The calculations cover 7 crystals of space group Cmmm. They were run with rigid-ion Morse in LAMMPS 22 Jul 2025. The table collects the resulting Debye temperature and lattice parameter a. The column for mean atomic mass comes from the chemical formula alone.

```
crystal     elastic Debye temperature (K)  mean atomic mass (u)  a (Å)
TiSnO4                             691.44                 38.43   6.53
TiSiO4                             879.49                 23.32   6.12
SrCaZr2O6                          619.17                 40.61   8.12
SnSiO4                             696.26                 35.13   6.14
SiGe2SnO8                          775.08                 35.00   6.24
TiGeO4                             821.23                 30.75   6.32
Sr3ZrTi2O9                         615.00                 39.59   5.62
```

Crystals with a higher Debye temperature mostly have a lower mean atomic mass. This is a tendency, not a strict rule. An exception appears with SrCaZr2O6 and Sr3ZrTi2O9. Of the two, SrCaZr2O6 has the higher Debye temperature: 619.17 K versus 615.00 K. Its mean atomic mass, however, is higher: 40.61 u versus 39.59 u.